This page collects the density of states near the Fermi level and Fermi velocity of 14 elemental crystals, as calculated with PBEsol in Elk 10.4.9. For the structures, we used geometries relaxed with r2SCAN.

| crystal | structure | DOS within 0.2 eV of the Fermi level (states/eV per atom) | mean Fermi velocity (×10⁵ m/s) |
|---|---|---|---|
| Cu | fcc | 0.303 | 10.8 |
| Cu | R-3m | 0.306 | 10.1 |
| Cu | bcc | 0.312 | 10.7 |
| Al | P6_3/mmc | 0.399 | 12.9 |
| Ge | P6_3/mmc | 0.455 | 12.4 |
| Ir | fcc | 0.916 | 7.9 |
| Zr | P6/mmm | 1.019 | 3.2 |
| Mo | fcc | 1.263 | 5.4 |
| Mo | hcp | 1.297 | 5.1 |
| Rh | fcc | 1.303 | 6.1 |
| Ta | bcc | 1.342 | 6.0 |
| Pt | fcc | 1.860 | 4.2 |
| Sc | fcc | 2.024 | 2.6 |
| Pd | fcc | 2.311 | 2.9 |

The Fermi velocity and the density of states near the Fermi level run roughly against each other in this table, in that a higher Fermi velocity usually comes with a lower density of states near the Fermi level. Comparing Ta and Zr shows an exception. The Fermi velocity is higher for Ta (6.0 ×10⁵ m/s) than for Zr (3.2 ×10⁵ m/s). The density of states near the Fermi level, however, is higher for Ta (1.342 states/eV per atom) than for Zr (1.019 states/eV per atom).